## Computed mean nearest-neighbour distance and density of states near the Fermi level across films that contain titanium

The table below lists mean nearest-neighbour distance and density of states near the Fermi level for 13 films that contain titanium, all calculated with PBEsol in the unnamed plane-wave code.

| crystal | crystal structure | film | mean nearest-neighbour distance (Å) | DOS within 0.2 eV of the Fermi level (states/eV per atom) |
|---|---|---|---|---|
| Hf4Ti2Ta9(001) | – | 9 Å, Ti at the surface | 2.70 | 1.33 |
| Sc3Ti2As5(001) | – | 14 Å, Ti at the surface | 2.58 | 0.58 |
| TiAl4Co(010) | – | 10 Å, Al at the surface | 2.51 | 0.67 |
| Ti5Al12Co5Ge8(010) | – | 10 Å, Ge at the surface | 2.51 | 0.60 |
| TiAlCoRu(110) | F-43m | 6.3 Å | 2.47 | 0.78 |
| Ti5Al12Co5Si8(010) | – | 10 Å, Si at the surface | 2.46 | 0.63 |
| Ti5Al12Co5Pt8(010) | – | 10 Å, Pt at the surface | 2.45 | 0.73 |
| TiSi(110) | Pnma | 9.5 Å | 2.44 | 0.58 |
| Th3Ti2N5(001) | – | 13 Å, Ti at the surface | 2.19 | 0.73 |
| ZrTiC2(11-20) | R-3m | 8.0 Å | 2.14 | 0.42 |
| Hf2Ti2C3N(11-20) | R-3m | 7.9 Å | 2.12 | 0.30 |
| HfTiNbN3(11-20) | P3m1 | 6.2 Å | 2.05 | 0.53 |
| Hf2TiN3(100) | P2_1/m | 5.4 Å | 2.01 | 0.46 |

For Hf2Ti2C3N(11-20) the density of states near the Fermi level is 0.30 states/eV per atom, the lowest in the set, whereas Hf4Ti2Ta9(001) reaches 1.33 states/eV per atom, the highest. In general, a higher density of states near the Fermi level comes with a larger mean nearest-neighbour distance in this table. An exception shows up with Ti5Al12Co5Pt8(010), whose density of states near the Fermi level of 0.73 states/eV per atom is higher than that of Sc3Ti2As5(001) (0.58 states/eV per atom). Its mean nearest-neighbour distance, 2.45 Å, is nonetheless smaller than the 2.58 Å of Sc3Ti2As5(001). The same thing happens with Th3Ti2N5(001) and Ti5Al12Co5Ge8(010). Although Th3Ti2N5(001) has a higher density of states near the Fermi level (0.73 states/eV per atom vs. 0.60 states/eV per atom), its mean nearest-neighbour distance is smaller, with 2.19 Å for Th3Ti2N5(001) against 2.51 Å for Ti5Al12Co5Ge8(010).